In this example, 14 crystals that contain sulfur are compared. Their densities of states near the Fermi level were calculated with r2SCAN+rVV10, using VASP 6.6.1. For the relaxation of the crystal structures, which was done before these calculations, rev-vdW-DF2 had been used. It should be kept in mind that the mean atomic mass follows from the formula and is not a result of the calculations.

| crystal | structure | mean atomic mass (u) | DOS within 0.2 eV of the Fermi level (states/eV per atom) |
|---|---|---|---|
| CoMoSe2S2 | Cm | 63 | 0.68 |
| NiSBr | Pmmn | 57 | 0.53 |
| FeS | P4/nmm | 44 | 0.48 |
| NiSnS3 | R3m | 55 | 0.46 |
| NiAsS3 | C2/m | 46 | 0.45 |
| ReMoS4 | Cm | 68 | 0.44 |
| VSnSe2S2 | Pm | 65 | 0.44 |
| NiSbS3 | C2/m | 55 | 0.42 |
| ReWTeS3 | P3m1 | 99 | 0.39 |
| Hf2TeSeS2 | P3m1 | 105 | 0.29 |
| HgPbS2 | Amm2 | 118 | 0.28 |
| HfTeS | P3m1 | 113 | 0.26 |
| Pt3Se5S | P3m1 | 112 | 0.16 |
| CdPbSeS | Amm2 | 108 | 0.08 |

The density of states near the Fermi level ranges from 0.08 states/eV per atom for CdPbSeS to 0.68 states/eV per atom for CoMoSe2S2. In general, the density of states near the Fermi level tends to be lower where the mean atomic mass is higher. This is a tendency, not a strict rule. An exception to this tendency is formed by CoMoSe2S2 and NiAsS3. The mean atomic mass of CoMoSe2S2 is higher (63 u against 46 u), yet its density of states near the Fermi level (0.68 states/eV per atom) is higher than that of NiAsS3 (0.45 states/eV per atom). Another exception is seen when HgPbS2 is compared with CdPbSeS. Although the mean atomic mass of HgPbS2 is higher (118 u versus 108 u), the density of states near the Fermi level of HgPbS2 is higher, with 0.28 states/eV per atom against 0.08 states/eV per atom.